We calculated the minimum direct gap and effective electron mass of 9 crystals of 5 elements with PBEsol in CP2K. The results are collected in the table. The structures used here had been relaxed with r2SCAN in a previous step. Unlike the other columns, the mean atomic mass requires no calculation beyond the formula.

| crystal | mean atomic mass (u) | minimum direct gap (eV) | electron mass (mₑ) |
|---|---|---|---|
| BaSrHfSnO6 (P4/mmm) | 62 | 2.196 | 0.3 |
| LuYTaNbO8 (P2) | 55 | 3.728 | 3.6 |
| BaSrHfTiO6 (Pmmm) | 55 | 2.405 | 0.6 |
| SrCaZrHfO6 (F-43m) | 49 | 3.423 | 0.5 |
| YScTaNbO8 (P2) | 45 | 3.854 | 2.1 |
| YTaNbAlO8 (P2) | 43 | 3.506 | 4.2 |
| LaTiAlSnO6 (F-43m) | 43 | 2.116 | 1.1 |
| BaNaTiNbO6 (F-43m) | 40 | 1.570 | 0.5 |
| Y2Sc3Al2InN8 (Pmm2) | 37 | 0.575 | 0.3 |

As a tendency, the minimum direct gap is larger for the crystals with a larger effective electron mass. LaTiAlSnO6 and SrCaZrHfO6 run against this tendency. The effective electron mass is 1.1 mₑ for LaTiAlSnO6 and 0.5 mₑ for SrCaZrHfO6, but the minimum direct gap of LaTiAlSnO6, 2.116 eV, is smaller than that of SrCaZrHfO6, 3.423 eV.

YScTaNbO8 and YTaNbAlO8 form another exception. Although YTaNbAlO8 has the larger effective electron mass of the two, at 4.2 mₑ compared with 2.1 mₑ, its minimum direct gap of 3.506 eV is smaller than the 3.854 eV of YScTaNbO8. Among these crystals, the minimum direct gap is largest for YScTaNbO8, at 3.854 eV, and smallest for Y2Sc3Al2InN8, at 0.575 eV. Crystals that contain tantalum, 3 in this table, reach a mean minimum direct gap of 3.696 eV. The remaining crystals have a mean of 2.047 eV.